For 14 crystals that contain calcium, we calculated the mean nearest-neighbour distance and formation energy with PBE, using VASP 6.6.1. The results are given below.

```
crystal,mean nearest-neighbour distance (Å),formation energy (eV/atom)
CaIn10Ag (P6/mmm),3.193,0.082
CaCu5 (P6/mmm),2.584,-0.127
CaMg7Si4 (P-43m),2.779,-0.178
CaSc2Sn2 (P4mm),2.926,-0.273
CaMgH4 (P2_1/m),2.016,-0.347
Ca4Cd4As3PCl4 (P-6m2),2.694,-1.075
CaPbO2 (Pmma),2.334,-1.924
BaCaSn2O6 (P4/mmm),2.218,-2.148
SrCaNbFeO6 (F-43m),2.117,-2.481
Ca2TiSnO6 (R3m),2.060,-2.596
CaZrTiPbO6 (F-43m),2.154,-2.750
Ca2ZrTiO6 (Pmm2),2.007,-3.162
Ca2ZrHfO6 (R3m),2.096,-3.252
Sr7CaZr8O24 (Pm-3m),2.256,-3.258
```

Where the formation energy is higher, the mean nearest-neighbour distance is usually larger too. Compared with Sr7CaZr8O24, CaMgH4 has a higher formation energy (-0.347 eV/atom against -3.258 eV/atom) but a smaller mean nearest-neighbour distance (2.016 Å against 2.256 Å), contrary to the trend. The mean formation energy is -2.696 eV/atom among the 8 crystals that contain oxygen and -0.320 eV/atom among the rest.